For 6 crystals of two elements, we report the minimum direct gap and effective electron mass as obtained from calculations with PBEsol, run in VASP. The geometries come from an earlier relaxation with PBE+D3(BJ) and were kept as they were for the present calculations. The mean atomic mass listed here follows from the formula and is therefore independent of the calculations.

| crystal | minimum direct gap (eV) | electron mass (mₑ) | mean atomic mass (u) |
|---|---|---|---|
| BeCl2 (Ibam) | 6.60 | 0.7 | 26.6 |
| InS (P6_3/mmc) | 0.72 | 0.1 | 73.4 |
| ZnCl2 (Ibam) | 4.01 | 0.4 | 45.4 |
| CdCl2 (Ibam) | 2.99 | 0.4 | 61.1 |
| MgCl2 (Ibam) | 4.82 | 0.4 | 31.7 |
| WS2 (P6_3/mmc) | 1.82 | 0.5 | 82.7 |

Across the table, crystals with a larger minimum direct gap tend to have a lower mean atomic mass, although the trend is not strict. One departure from this trend is WS2: its minimum direct gap of 1.82 eV is larger than that of InS (0.72 eV), yet its mean atomic mass, 82.7 u, is higher than the 73.4 u of InS. The minimum direct gap is largest for BeCl2, with 6.60 eV, and smallest for InS, with 0.72 eV.